For 9 crystals that contain copper, I calculated formation energy and volume per atom with PET-MAD-S 1.6 in UPET, and the table collects them. Keep in mind that the mean atomic mass is simply worked out from the formula.

\begin{tabular}{lrrr}
\hline
crystal & formation energy (eV/atom) & mean atomic mass (u) & volume per atom (Å³) \\
\hline
In3Cu (P6\_3/mmc) & 0.1555 & 102.0 & 22.51 \\
CuCl (wurtzite) & -0.5562 & 49.5 & 19.13 \\
InCuAg (P-6m2) & 0.0877 & 95.4 & 17.10 \\
CuBSe2 (I-42d) & -0.2063 & 58.1 & 16.92 \\
Al2CuPd (P-3m1) & -0.2982 & 56.0 & 15.88 \\
InCu3 (P-3m1) & 0.2154 & 76.4 & 14.60 \\
CuAg (R-3m) & 0.1428 & 85.7 & 14.55 \\
ZnCu4 (I4/m) & -0.0729 & 63.9 & 11.85 \\
Ga2CuSiN4 (P-6m2) & -0.2710 & 35.9 & 10.33 \\
\hline
\end{tabular}

Crystals with a higher formation energy mostly have a higher mean atomic mass as well, though not in every case. Compare InCu3 with InCuAg: InCu3 has the higher formation energy, 0.2154 eV/atom against 0.0877 eV/atom, while its mean atomic mass of 76.4 u is lower than the 95.4 u of InCuAg. The highest formation energy in the table belongs to InCu3 at 0.2154 eV/atom, and the lowest to CuCl at -0.5562 eV/atom.